## Crystals of space group P3m1 that contain sulfur: effective hole mass and band gap

For 15 crystals of space group P3m1 that contain sulfur, we worked out the effective hole mass and band gap. The method was PBE, and the program was GPAW. The table shows the values. Before these calculations, the structures had been relaxed with a different method, PBEsol. The column with the mean atomic mass needs no calculation. The formula is enough to find it.

```
crystal	hole mass (mₑ)	mean atomic mass (u)	band gap (eV)
Pb6TeS5	0.317	127.6	0.70
Zn3Cd3Se5S	0.282	80.0	0.68
ZnCd2HgS4	0.306	77.4	0.67
Zn2CdTeS2	0.227	72.5	0.36
MgCdHgS3	0.279	72.2	0.79
Zn2CdHgS4	0.353	71.5	0.82
BeCd3Se2S2	0.362	71.0	0.96
Mg3Zn3Se5S	0.452	58.0	1.82
Zn2SnS3	0.531	57.6	0.45
Zn4SeS3	0.385	54.6	1.67
Zn3Be3Se5S	0.416	54.2	2.14
Zn6SeS5	0.422	52.6	1.67
Mg4TeSe2S	0.504	51.9	1.68
MgZnSeS	0.363	50.2	2.02
MgBeCdS3	0.535	40.3	2.14
```

The mean atomic mass and the effective hole mass tend to move in opposite directions. A crystal with a higher mean atomic mass usually has a smaller effective hole mass. Zn2SnS3 does not fit the trend when compared with MgZnSeS. It has the higher mean atomic mass of the two (57.6 u and 50.2 u). However, its effective hole mass is larger (0.531 mₑ and 0.363 mₑ). Pb6TeS5 and Zn2CdTeS2 do not follow the trend either. The effective hole mass of Pb6TeS5 (0.317 mₑ) is larger than the effective hole mass of Zn2CdTeS2 (0.227 mₑ). This is even though the mean atomic mass of Pb6TeS5 (127.6 u) is higher than that of Zn2CdTeS2 (72.5 u).